The following table gives density and volume per atom for 10 crystals with the half-Heusler structure. Each value is a calculated one. The method is PBE, and the program is VASP 6.6.1.

\begin{tabular}{lrr}
\hline
crystal & density (g/cm³) & volume per atom (Å³) \\
\hline
NaLiS & 1.722 & 19.93 \\
KLiO & 2.046 & 16.78 \\
NaLiO & 2.159 & 11.78 \\
NaLiSe & 2.643 & 22.81 \\
LiCdP & 4.330 & 19.21 \\
TiFeP & 5.428 & 13.73 \\
ScCoTe & 6.913 & 18.54 \\
AlInHg & 7.510 & 25.24 \\
TiPtGe & 9.763 & 17.89 \\
NiIrSi & 10.838 & 14.25 \\
\hline
\end{tabular}

The density and the volume per atom appear unrelated in this table. The mean atomic mass, in u, divided by the volume per atom, in Å³, gives the density. Multiplying by 1.6605 expresses it in g/cm³.

PBE typically overestimates volumes a little. As a result, densities are slightly low.